### The effective electron mass and effective hole mass of crystals of space group C222 that contain arsenic

For 6 crystals of space group C222 that contain arsenic, the effective electron mass and effective hole mass were computed with PBEsol in GPAW 26.7.0, and the results appear in the table. The column of mean atomic masses derived from the formulas, not from the calculations.

\begin{tabular}{lrrr}
\hline
crystal & electron mass (mₑ) & mean atomic mass (u) & hole mass (mₑ) \\
\hline
AlIn2As3 & 0.03 & 80.2 & 0.068 \\
In6AsP5 & 0.03 & 76.6 & 0.083 \\
Al2InAs3 & 0.08 & 65.6 & 0.174 \\
Al4GaInAs6 & 0.08 & 61.8 & 0.180 \\
Al2SbAs & 0.21 & 62.7 & 0.205 \\
B6SbAsP4 & 0.32 & 32.1 & 0.269 \\
\hline
\end{tabular}

Where the effective electron mass was larger, the effective hole mass was usually larger too.